## Films with (110) faces: calculated density of states near the Fermi level and work function

The density of states near the Fermi level and work function of 12 films with (110) faces are listed below. They were computed with VASP, using PBE.

\begin{tabular}{lrrrr}
\hline
crystal & crystal structure & film & DOS within 0.2 eV of the Fermi level (states/eV per atom) & work function (eV) \\
\hline
Tl2WCl6(110) & Fm-3m & 10.7 Å & 1.284 & 4.626 \\
AuPd(110) & P4/nmm & 6.1 Å & 1.096 & 5.181 \\
Ta2AlCu(110) & Pmmm & 7.0 Å & 0.953 & 4.496 \\
VNiPt(110) & Imm2 & 6.5 Å & 0.899 & 4.991 \\
FeRh(110) & – & 11 Å, Fe at the surface & 0.889 & 4.763 \\
NbMn2Al(110) & Heusler & 4.2 Å & 0.818 & 4.331 \\
LaMgAlAu(110) & F-43m & 7.6 Å & 0.757 & 3.519 \\
FeCo(110) & – & 8 Å, Fe at the surface & 0.692 & 4.825 \\
Hf2NbSi6(110) & – & 11 Å, Nb at the surface & 0.452 & 3.747 \\
NaBi(110) & P4/mmm & 4.9 Å & 0.343 & 2.995 \\
LaC2(110) & – & 14 Å, La at the surface & 0.327 & 2.396 \\
AlGeAsSe(110) & P4/mmm & 5.5 Å & 0.224 & 4.460 \\
\hline
\end{tabular}

Crystals with a higher density of states near the Fermi level mostly have a larger work function as well. There are exceptions. Compare Tl2WCl6(110) with VNiPt(110). The density of states near the Fermi level is higher for Tl2WCl6(110) (1.284 states/eV per atom) than for VNiPt(110) (0.899 states/eV per atom). Still, the work function of Tl2WCl6(110) is smaller, at 4.626 eV against 4.991 eV. Ta2AlCu(110) is another exception. Its density of states near the Fermi level is higher than that of FeCo(110), at 0.953 states/eV per atom against 0.692 states/eV per atom. Yet its work function is smaller, at 4.496 eV against 4.825 eV. The density of states near the Fermi level of Tl2WCl6(110) is 1.284 states/eV per atom, the highest in the table. The density of states near the Fermi level of AlGeAsSe(110) is 0.224 states/eV per atom, the lowest.